Crystals that contain selenium: longitudinal speed of sound, bulk modulus and effective hole mass

Below are longitudinal speed of sound, bulk modulus and effective hole mass of 7 crystals that contain selenium, all computed with PBEsol in SIESTA 5.4.2.

\begin{tabular}{lrrrr}
\hline
crystal & structure & longitudinal speed of sound (km/s) & bulk modulus (GPa) & hole mass (mₑ) \\
\hline
Sr3Te2Se & P-6m2 & 3.8 & 41.32 & 0.5 \\
ZnCd3TeSe3 & R3m & 3.6 & 52.69 & 0.2 \\
SrAg2Se2 & P-3m1 & 3.6 & 56.97 & 0.2 \\
ZnCd3Te3Se & R3m & 3.4 & 47.13 & 0.2 \\
Mg2TeSe & R-3m & 4.7 & 52.88 & 0.3 \\
ZnCd3Te2Se2 & Cmm2 & 3.5 & 49.31 & 0.2 \\
Ba4TeSe3 & Pm-3m & 3.6 & 39.21 & 0.4 \\
\hline
\end{tabular}

The longitudinal speed of sound is mostly higher where the effective hole mass is larger. Against this tendency, the effective hole mass of Sr3Te2Se exceeds that of Mg2TeSe (0.5 mₑ against 0.3 mₑ), while its longitudinal speed of sound is lower: 3.8 km/s against 4.7 km/s.

The longitudinal speed of sound is highest for Mg2TeSe, at 4.7 km/s, and lowest for ZnCd3Te3Se, at 3.4 km/s. The 3 crystals that contain cadmium have a mean longitudinal speed of sound of 3.5 km/s. The others average 3.9 km/s.